### Films with (100) faces that contain oxygen, calculated electron affinity and ionisation energy

The table below lists the electron affinity and ionisation energy of 11 films with (100) faces that contain oxygen, calculated at the HSE06@PBE level with GPAW. Structural relaxation was carried out separately, with PBEsol, prior to these calculations.

```
crystal         crystal structure                     film  electron affinity (eV)  ionisation energy (eV)
CdSO4(100)                 Pmn2_1                    9.8 Å                   4.148                    9.01
InHO2(100)                 Pmn2_1                    4.9 Å                   4.303                    7.45
Ta2O5(100)                   Pmmn                    3.8 Å                   3.107                    7.93
ZnO(100)                 P4_2/mnm                   11.1 Å                   4.489                    7.22
ZrGeO4(100)                  Cmmm                   13.1 Å                   6.188                    9.05
Li2CdSiO4(100)               C2/m                    4.8 Å                   0.918                    4.47
MgGe3SnO8(100)                  –  10 Å, Sn at the surface                   2.331                    6.89
MgSiO3(100)                  C2/m                   20.7 Å                   2.816                    7.93
BaTa2O6(100)                 Pbam                    9.1 Å                   2.360                    7.04
NbAlO4(100)                  C2/m                    5.8 Å                   3.023                    8.82
GeO2(100)                    Pbcn                    6.5 Å                   6.193                    9.78
```

The largest electron affinity belongs to GeO2(100) (6.193 eV) and the smallest to Li2CdSiO4(100) (0.918 eV). On the whole, crystals with a higher ionisation energy also have a larger electron affinity.

This does not hold for every pair. NbAlO4(100) has the higher ionisation energy (8.82 eV against 7.22 eV for ZnO(100)), yet its electron affinity is smaller: 3.023 eV against 4.489 eV. Averaged over the 3 crystals that contain germanium, the electron affinity is 4.904 eV. For the others the mean is 3.145 eV.